Elastic constant C44, Poisson's ratio and elastic constant C33 of crystals of space group R3m that contain sulfur: calculated values

Calculations with PET-OMAD-S in UPET gave the elastic constant C44, Poisson's ratio and elastic constant C33 shown below for 8 crystals of space group R3m that contain sulfur.

```
crystal     C44 (GPa)  Poisson's ratio  C33 (GPa)
Hg2SeS           11.7             0.38       85.4
Cd2SeS           12.8             0.37       86.4
Mg2SeS           12.5             0.37       80.4
Zn3Cd2TeS4       15.3             0.35      121.1
MgZn4Hg3S8       20.3             0.34      119.1
Zn2SeS           26.2             0.31      125.9
ZnIn4P4S         26.2             0.30      120.9
SnPbTeS          41.0             0.29       59.5
```

Sorting by elastic constant C44 shows a tendency: a higher elastic constant C44 is usually paired with a lower Poisson's ratio.